**Minimum direct gaps of crystals of three elements: calculated values**

The table lists the minimum direct gaps of 10 crystals of three elements, which I calculated with LAK in VASP. The calculations start from structures previously relaxed with PBE. The mean atomic mass requires no calculation beyond the formula itself.

```
crystal         mean atomic mass (u)  minimum direct gap (eV)
Mg2SnO4 (Imma)                  33.0                     3.35
Mg2Zn3S5 (R3m)                  40.5                     3.29
Ge2SnN4 (R3m)                   45.7                     1.45
HfMoO5 (Pm)                     50.6                     1.39
Si6GeSn (R3m)                   45.0                     0.75
ZrTiSe4 (P2_1)                  75.8                     0.74
AgSbO3 (R-3)                    55.5                     0.66
ZnCdO2 (P3m1)                   52.4                     0.56
In5As4P (Cm)                    90.5                     0.50
Sn2Se6C (C222)                  80.4                     0.16
```

In general, where the minimum direct gap is larger, the mean atomic mass tends to be lower. An exception to this tendency: ZrTiSe4 has a minimum direct gap of 0.74 eV, above the 0.56 eV of ZnCdO2, but its mean atomic mass (75.8 u) is higher than that of ZnCdO2 (52.4 u). With a minimum direct gap of 0.75 eV for Si6GeSn and 0.74 eV for ZrTiSe4, the two are close, yet the mean atomic mass differs clearly: 45.0 u against 75.8 u.